We have now completed r2SCAN+D3(BJ) calculations in VASP 6.6.1 for 9 crystals that contain vanadium, and the table below gives the resulting formation energy and mean nearest-neighbour distance for each of them.

\begin{tabular}{lrrr}
\hline
crystal & structure & formation energy (eV/atom) & mean nearest-neighbour distance (Å) \\
\hline
NbVSe4 & R3m & -0.8890 & 2.548 \\
V3SnSe8 & P-3m1 & -0.6640 & 2.535 \\
VW3Se8 & Imm2 & -0.6481 & 2.510 \\
Zr2TiVS8 & P-3m1 & -1.5413 & 2.481 \\
VMo3Se2S6 & Pm & -0.9738 & 2.395 \\
NbVReWS8 & Pmm2 & -0.9429 & 2.380 \\
VMo3S8 & Pmm2 & -1.0508 & 2.376 \\
VClO & Pmmn & -2.2236 & 2.097 \\
VF4 & P2\_1/c & -3.0827 & 1.813 \\
\hline
\end{tabular}

The table suggests that a larger mean nearest-neighbour distance goes, more often than not, with a higher formation energy. Against this trend, NbVSe4 combines a larger mean nearest-neighbour distance than VW3Se8 (2.548 Å versus 2.510 Å) with a formation energy that is lower (−0.8890 eV/atom versus −0.6481 eV/atom). If we group together the 4 crystals that contain selenium, their mean formation energy comes to −0.7937 eV/atom, while the other crystals average −1.7683 eV/atom.